In the following table, 7 crystals of space group R-3m are compared by their band gaps. These values come from calculations with PBEsol0 in VASP. A separate method, r2SCAN, was used to relax the crystal structures before these calculations were made. The mean atomic mass in the table is not a result of the calculations. It follows directly from the formula of each crystal.

```
crystal,band gap (eV),mean atomic mass (u)
LiInO2,4.6,38.4
LiInS2,3.3,46.5
TiSn3S8,2.1,55.0
CuBiF4,3.4,58.1
CuBiBr4,2.2,98.7
ScTlSe2,1.6,101.8
TlBiSe2,1.1,142.8
```

- On the whole, the mean atomic mass tends to be lower where the band gap is larger.
- CuBiF4 departs from this tendency: its band gap is larger than that of LiInS2 (3.4 eV against 3.3 eV), yet its mean atomic mass is higher (58.1 u against 46.5 u).
- The largest band gap is found for LiInO2 and the smallest for TlBiSe2, with values of 4.6 eV and 1.1 eV.